Table of maximum shift of a host atom, outward shift of the neighbours and defect formation energy for point defects in crystals that contain titanium

For 10 point defects in crystals that contain titanium, the maximum shift of a host atom, outward shift of the neighbours and defect formation energy given below were calculated with PET-MAD-S 1.6 using UPET 0.3.1.

| crystal | crystal structure | defect | max. shift of a host atom (Å) | mean outward shift of neighbours (Å) | defect formation energy (eV) |
|---|---|---|---|---|---|
| HfTi2NbSi8 | Pm | Ti vacancy (site 1 of 2), cell of 23 atoms | 0.159 | -0.084 | 3.1 |
| Hf4TiC5 | R-3m | Ti vacancy, cell of 39 atoms | 0.083 | 0.082 | 9.5 |
| ZrTiCN | P4/mmm | N vacancy, cell of 31 atoms | 0.146 | 0.109 | 3.1 |
| Ti2AlCu | Pmmm | Ti-on-Cu antisite, cell of 32 atoms | 0.063 | 0.036 | 0.6 |
| Ti7NbN8 | C2/m | Ti vacancy (site 2 of 4), cell of 31 atoms | 0.097 | 0.069 | 3.1 |
| ZrTi2Ga4 | I4/mmm | Ga vacancy, cell of 27 atoms | 0.087 | -0.055 | 2.4 |
| Ti2TaRu3 | P4/mmm | Ru-on-Ti antisite, cell of 24 atoms | 0.224 | 0.067 | 2.4 |
| TiC | R-3m | C vacancy, +3% biaxial strain in the (111) plane, cell of 31 atoms | 0.128 | 0.128 | 0.6 |
| Ti2Al9W | P4/mmm | Al vacancy (site 1 of 4), cell of 23 atoms | 0.071 | -0.047 | 0.9 |
| TiNb3Al2C2 | P3m1 | Ti vacancy, cell of 31 atoms | 0.084 | 0.056 | 4.8 |

In these crystals, the maximum shift of a host atom and the outward shift of the neighbours do not appear to be related in any clear way. The outward shift of the neighbours ranges from -0.084 Å for the Ti vacancy in HfTi2NbSi8 to 0.128 Å for the C vacancy in TiC. The 4 crystals that contain carbon have a mean outward shift of the neighbours of 0.094 Å. For the others, the mean is -0.002 Å.

Defect energies are stated for neutral defects, with atoms exchanged against the pure elements.